**Table of maximum shift of a host atom and defect formation energy: point defects in crystals that contain germanium**

The table gives maximum shift of a host atom and defect formation energy for 11 point defects in crystals that contain germanium, calculated with PBEsol in GPAW.

| crystal | crystal structure | defect | max. shift of a host atom (Å) | defect formation energy (eV) |
|---|---|---|---|---|
| YAl2Ge2 | P-3m1 | Y vacancy, cell of 29 atoms | 0.1 | 2.7 |
| SiGe4 | Imma | Si interstitial, cell of 31 atoms | 1.5 | 3.0 |
| Si2Ge | C2/m | Ge-on-Si antisite (next to 2 Ge and 2 Si), −3% biaxial strain in the (001) plane, cell of 36 atoms | 0.0 | 0.1 |
| Si8Ge3Sn | P3m1 | Si vacancy (site 3 of 8), cell of 35 atoms | 1.9 | 1.3 |
| GeO2 | P4_2/mnm | H interstitial, cell of 25 atoms | 0.3 | 1.5 |
| Ge4TeSe3 | R3m | Ge vacancy (3-fold site), cell of 31 atoms | 0.2 | 0.5 |
| Ge2BiSb3Te8 | Pm | Cu interstitial, cell of 29 atoms | 0.4 | 0.5 |
| SiGe2 | P3m1 | Si-on-Ge antisite (next to 3 Ge and 1 Si), +4.5% biaxial strain in the (0001) plane, cell of 24 atoms | 0.0 | −0.1 |
| Ge5C | P3m1 | H interstitial, cell of 25 atoms | 0.8 | −0.5 |
| GeSb2Te4 | – | Te vacancy (next to 6 Sb), sheet, cell of 27 atoms | 0.4 | 1.6 |
| Ge | diamond | Ge interstitial, cell of 33 atoms | 0.2 | 3.4 |

Across these crystals, maximum shift of a host atom and defect formation energy appear unrelated. Defect formation energy ranges from −0.5 eV for the H interstitial in Ge5C to 3.4 eV for the Ge interstitial in Ge.

Energies are given for neutral defects, with the pure elements as the source and sink of atoms.